# Calculated values of Fermi velocity and net spin moment per atom for crystals that contain copper

Using CP2K 2026.2 with LDA, the Fermi velocity and net spin moment per atom were calculated for 9 crystals that contain copper, and the table below presents them side by side. Before these calculations, the crystal structures had been relaxed with a different method, namely PBEsol.

```
crystal   structure  mean Fermi velocity (×10⁵ m/s)  net moment per atom (μB)
CoCu           Cmmm                            3.33                     0.823
CoCu           C2/m                            3.11                     0.808
CrCuS2          R3m                            3.46                     0.750
CoNi2Cu        P2/m                            2.44                     0.709
MnAlCdCu       P4mm                            4.98                     0.704
NiCu      CsCl type                            2.13                     0.100
NiCu        WC type                            3.36                     0.033
NiCu           R-3m                            3.56                     0.000
CoCu2Ag        P3m1                            2.27                     0.000
```

The Fermi velocity ranges from 2.13 ×10⁵ m/s for NiCu (CsCl type) up to 4.98 ×10⁵ m/s for MnAlCdCu, so these two crystals mark the lowest and the highest Fermi velocity in the table. The Fermi velocity does not appear to follow the net spin moment per atom in any clear way for these crystals. Although CoNi2Cu and MnAlCdCu hardly differ in net spin moment per atom (0.709 μB and 0.704 μB), they are clearly apart in Fermi velocity, the values being 2.44 ×10⁵ m/s for CoNi2Cu and 4.98 ×10⁵ m/s for MnAlCdCu.